The density of states near the Fermi level and net spin moment per atom in this table belong to 11 films with (100) faces and result from calculations with PBE in the unnamed code.

\begin{tabular}{lrrrr}
\hline
crystal & crystal structure & film & DOS within 0.2 eV of the Fermi level (states/eV per atom) & net moment per atom (μB) \\
\hline
CaMn5S6(100) & C2/m & 11.1 Å & 0.443 & 1.993 \\
Fe3Co2Pt(100) & P2/m & 19.0 Å & 0.749 & 2.068 \\
AlFe6AsN2(100) & I-42m & 7.8 Å & 0.945 & 0.905 \\
FeNi(100) & C2/m & 4.1 Å & 1.167 & 1.743 \\
YTiO3(100) & Pnma & 8.6 Å & 0.256 & 0.200 \\
Co2Si(100) & Pnma & 4.9 Å & 1.183 & 0.692 \\
Mn2SiGe(100) & P2\_1 & 13.8 Å & 0.653 & 0.733 \\
VCrPt4(100) & C2/m & 4.2 Å & 1.425 & 0.674 \\
TiFeB2(100) & Pmn2\_1 & 7.5 Å & 0.558 & 0.224 \\
Mn2AlSb(100) & – & 10 Å, Sb at the surface & 0.708 & 1.303 \\
MnFe2Co3(100) & – & 8 Å, Mn at the surface & 0.860 & 2.417 \\
\hline
\end{tabular}

The net spin moment per atom goes up and down with no clear dependence on the density of states near the Fermi level.